Crystals of three elements: minimum optical phonon frequency, Young's modulus and volume per atom

Below are minimum optical phonon frequency, Young's modulus and volume per atom of 10 crystals of three elements. All values were calculated with MACE-MPA-0+D3(BJ) in MACE 0.3.16.

```
crystal,min. optical phonon at Γ (cm⁻¹),Young's modulus (GPa),volume per atom (Å³)
SiGe5N8 (R-3m),162.6,407.7,9.675
Al2TeO6 (Cmmm),131.1,287.4,9.895
MgH2O2 (P-3m1),281.8,115.2,7.993
Al4As3P (Pmm2),88.7,97.2,22.057
Hf2SeS3 (Cm),54.4,63.8,22.147
Al8Se7S (Cm),24.2,47.1,24.210
ZnSe3C (R-3c),-30.7,42.3,20.384
La2I3Cl3 (Amm2),48.8,36.5,31.838
As2Te2Se (R-3m),60.6,36.5,26.376
CuInS2 (R-3m),75.1,34.5,22.416
```

- Crystals with a higher Young's modulus mostly have a smaller volume per atom.
- Hf2SeS3 does not fit this trend. Its Young's modulus is higher than that of ZnSe3C (63.8 GPa against 42.3 GPa), yet its volume per atom is larger (22.147 Å³ against 20.384 Å³).
- The volume per atom is largest for La2I3Cl3, at 31.838 Å³, and smallest for MgH2O2, at 7.993 Å³.

A negative frequency in the table marks an imaginary mode. Such a mode means the structure is unstable as given.